Table of band gap, formation energy, effective electron mass and effective hole mass for crystals that contain silver

Table below has 6 crystals that contain silver. Columns: band gap, formation energy, effective electron mass and effective hole mass. All values calculated with r2SCAN in GPAW 26.7.0.

```json
[
  {"crystal": "InAg2BSe4 (I-4)", "band gap (eV)": 0.9, "formation energy (eV/atom)": -0.32, "electron mass (mₑ)": 0.113, "hole mass (mₑ)": 0.68},
  {"crystal": "ZnCuAgGeS4 (I-4)", "band gap (eV)": 0.7, "formation energy (eV/atom)": -0.52, "electron mass (mₑ)": 0.161, "hole mass (mₑ)": 0.37},
  {"crystal": "ZnAg2SiS4 (I-42m)", "band gap (eV)": 1.6, "formation energy (eV/atom)": -0.59, "electron mass (mₑ)": 0.224, "hole mass (mₑ)": 1.10},
  {"crystal": "NaAgBr2 (P3m1)", "band gap (eV)": 2.3, "formation energy (eV/atom)": -1.22, "electron mass (mₑ)": 0.316, "hole mass (mₑ)": 1.16},
  {"crystal": "TlAg3Se2 (C2/m)", "band gap (eV)": 0.7, "formation energy (eV/atom)": -0.22, "electron mass (mₑ)": 0.321, "hole mass (mₑ)": 0.34},
  {"crystal": "Ag3AsO3 (R3c)", "band gap (eV)": 2.1, "formation energy (eV/atom)": -0.62, "electron mass (mₑ)": 1.011, "hole mass (mₑ)": 1.09}
]
```

Where the band gap is larger, the effective hole mass is mostly larger as well. Not all pairs follow. For Ag3AsO3, band gap is 2.1 eV and effective hole mass is 1.09 mₑ. For ZnAg2SiS4, band gap is 1.6 eV and effective hole mass is 1.10 mₑ. So the larger band gap comes with the smaller effective hole mass here.